I ran PBE calculations in the unnamed code for 7 crystals with the diamond structure. The table gives the resulting density and volume per atom for each of them.

| crystal | density (g/cm³) | volume per atom (Å³) |
|---|---|---|
| Ba | 4.04 | 56.50 |
| Bi | 7.17 | 48.39 |
| Fe | 6.41 | 14.46 |
| P | 2.50 | 20.55 |
| Cl | 1.74 | 33.88 |
| Sb | 4.74 | 42.62 |
| Re | 13.70 | 22.57 |

No crystal in the table has a density above that of Re (13.70 g/cm³) or below that of Cl (1.74 g/cm³). Volume per atom does not follow density here in any way I can make out. Density is the mean atomic mass divided by the volume per atom. With the mass in u and the volume in Å³, multiplying by 1.6605 gives g/cm³.